## Crystals that contain indium: product of resistivity and mean free path, c-axis Drude plasma energy and minimum optical phonon frequency

For 14 crystals that contain indium, the product of resistivity and mean free path, c-axis Drude plasma energy and minimum optical phonon frequency below were calculated with r2SCAN using the unnamed code.

```json
[
  {"crystal": "InBP2 (R-3m)", "resistivity × mean free path (×10⁻¹⁶ Ω m²)": 7.92, "c-axis Drude plasma energy (eV)": 8.872, "min. optical phonon at Γ (cm⁻¹)": -45.99},
  {"crystal": "In2Cu (I4/mcm)", "resistivity × mean free path (×10⁻¹⁶ Ω m²)": 8.31, "c-axis Drude plasma energy (eV)": 9.231, "min. optical phonon at Γ (cm⁻¹)": 68.69},
  {"crystal": "In2CuAu (P-3m1)", "resistivity × mean free path (×10⁻¹⁶ Ω m²)": 8.58, "c-axis Drude plasma energy (eV)": 7.818, "min. optical phonon at Γ (cm⁻¹)": 91.66},
  {"crystal": "InCuAg2 (I-4m2)", "resistivity × mean free path (×10⁻¹⁶ Ω m²)": 8.64, "c-axis Drude plasma energy (eV)": 8.876, "min. optical phonon at Γ (cm⁻¹)": 94.16},
  {"crystal": "InCuAg2 (I4/mmm)", "resistivity × mean free path (×10⁻¹⁶ Ω m²)": 8.79, "c-axis Drude plasma energy (eV)": 8.644, "min. optical phonon at Γ (cm⁻¹)": 81.12},
  {"crystal": "InPd (WC type)", "resistivity × mean free path (×10⁻¹⁶ Ω m²)": 9.48, "c-axis Drude plasma energy (eV)": 8.286, "min. optical phonon at Γ (cm⁻¹)": 117.98},
  {"crystal": "InAuPdSn (P3m1)", "resistivity × mean free path (×10⁻¹⁶ Ω m²)": 9.54, "c-axis Drude plasma energy (eV)": 5.867, "min. optical phonon at Γ (cm⁻¹)": 78.04},
  {"crystal": "In3Ag2 (P-3m1)", "resistivity × mean free path (×10⁻¹⁶ Ω m²)": 11.06, "c-axis Drude plasma energy (eV)": 7.876, "min. optical phonon at Γ (cm⁻¹)": 46.63},
  {"crystal": "InCuPd2 (I4/mmm)", "resistivity × mean free path (×10⁻¹⁶ Ω m²)": 11.11, "c-axis Drude plasma energy (eV)": 8.556, "min. optical phonon at Γ (cm⁻¹)": 118.16},
  {"crystal": "In2Rh (P4/mmm)", "resistivity × mean free path (×10⁻¹⁶ Ω m²)": 11.27, "c-axis Drude plasma energy (eV)": 4.807, "min. optical phonon at Γ (cm⁻¹)": 83.06},
  {"crystal": "InAg (WC type)", "resistivity × mean free path (×10⁻¹⁶ Ω m²)": 11.50, "c-axis Drude plasma energy (eV)": 7.424, "min. optical phonon at Γ (cm⁻¹)": 71.50},
  {"crystal": "InAu2Sb (P-6m2)", "resistivity × mean free path (×10⁻¹⁶ Ω m²)": 13.23, "c-axis Drude plasma energy (eV)": 5.704, "min. optical phonon at Γ (cm⁻¹)": 51.86},
  {"crystal": "InAgAuPd (P3m1)", "resistivity × mean free path (×10⁻¹⁶ Ω m²)": 13.42, "c-axis Drude plasma energy (eV)": 6.065, "min. optical phonon at Γ (cm⁻¹)": 95.20},
  {"crystal": "In3Ni2 (P-3m1)", "resistivity × mean free path (×10⁻¹⁶ Ω m²)": 14.70, "c-axis Drude plasma energy (eV)": 4.323, "min. optical phonon at Γ (cm⁻¹)": 112.17}
]
```

Where the c-axis Drude plasma energy is higher, the product of resistivity and mean free path is mostly smaller. InCuPd2 and In2CuAu run against the tendency. InCuPd2 has the higher c-axis Drude plasma energy, 8.556 eV against 7.818 eV, yet the larger product of resistivity and mean free path, 11.11 ×10⁻¹⁶ Ω m² against 8.58 ×10⁻¹⁶ Ω m². The product of resistivity and mean free path ranges from 7.92 ×10⁻¹⁶ Ω m² for InBP2 to 14.70 ×10⁻¹⁶ Ω m² for In3Ni2. In the phonon frequency table, a negative value stands for an imaginary frequency, which indicates that the structure is unstable in this form.